This covers 19 crystals of space group I4/mmm. For each one the table gives density, mean nearest-neighbour distance and density of states near the Fermi level, calculated with r2SCAN in VASP.

| crystal | density (g/cm³) | mean nearest-neighbour distance (Å) | DOS within 0.2 eV of the Fermi level (states/eV per atom) |
|---|---|---|---|
| Zn2SnO3 | 6.7 | 2.1061 | 0.1 |
| AlCuPt2 | 14.5 | 2.6383 | 0.2 |
| Al2Ni | 4.8 | 2.5351 | 0.3 |
| Ni2PtSi6 | 6.3 | 2.3607 | 0.3 |
| Sr2VO4 | 5.2 | 2.0997 | 0.3 |
| LaPd2As2 | 8.5 | 2.6896 | 0.3 |
| ThCu2Ge2 | 9.6 | 2.5947 | 0.3 |
| LaPt2B2C | 11.5 | 1.9616 | 0.3 |
| Al3Cu | 4.1 | 2.7444 | 0.3 |
| Zr2TaN3 | 9.7 | 2.2320 | 0.4 |
| HfCd3 | 10.3 | 3.0123 | 0.4 |
| Ta4CN2 | 15.1 | 2.1584 | 0.4 |
| LaOs2Si2 | 10.6 | 2.5720 | 0.4 |
| YNi2B2C | 6.2 | 1.8550 | 0.5 |
| SrMnSn2 | 5.4 | 3.0282 | 0.5 |
| SrFe2As2 | 6.4 | 2.4873 | 0.6 |
| Nb3Pd4 | 10.3 | 2.7232 | 0.7 |
| TlNi2S2 | 7.0 | 2.4502 | 0.9 |
| Co3Ni2Pt2 | 13.3 | 2.5015 | 1.0 |

Of all these crystals, SrMnSn2 has the largest mean nearest-neighbour distance and YNi2B2C the smallest. The values are 3.0282 Å and 1.8550 Å. There is no clear trend between mean nearest-neighbour distance and density of states near the Fermi level in these crystals. Al2Ni and Co3Ni2Pt2 have nearly the same mean nearest-neighbour distance, 2.5351 Å and 2.5015 Å. Their densities of states near the Fermi level differ clearly: 0.3 states/eV per atom against 1.0 states/eV per atom.